This table gives lattice parameter a, band gap and lattice parameter b for 6 crystals of space group Ima2 that contain sulfur. They were computed in VASP at the PBE level. Unlike the other columns, the mean atomic mass follows directly from each formula.

| crystal | mean atomic mass (u) | a (Å) | band gap (eV) | b (Å) |
|---|---|---|---|---|
| Sn2TeS3 | 77 | 7.9117 | 0.00 | 10.781 |
| Sn2SeS3 | 69 | 7.6177 | 0.82 | 10.656 |
| Cd2SeS | 84 | 8.5767 | 0.67 | 8.582 |
| Mg2SeS | 40 | 8.2569 | 2.68 | 8.262 |
| CdZnS2 | 60 | 8.0427 | 1.34 | 8.072 |
| Zn2SeS | 60 | 7.9053 | 1.42 | 7.908 |

Mg2SeS has the largest band gap, 2.68 eV, while Sn2TeS3 has the smallest, 0.00 eV. Where the mean atomic mass is higher, the band gap is mostly smaller. Compare Cd2SeS and Sn2TeS3: the mean atomic mass is 84 u for Cd2SeS and 77 u for Sn2TeS3, while the band gap is 0.67 eV and 0.00 eV. So the crystal with the higher mean atomic mass here has the larger band gap.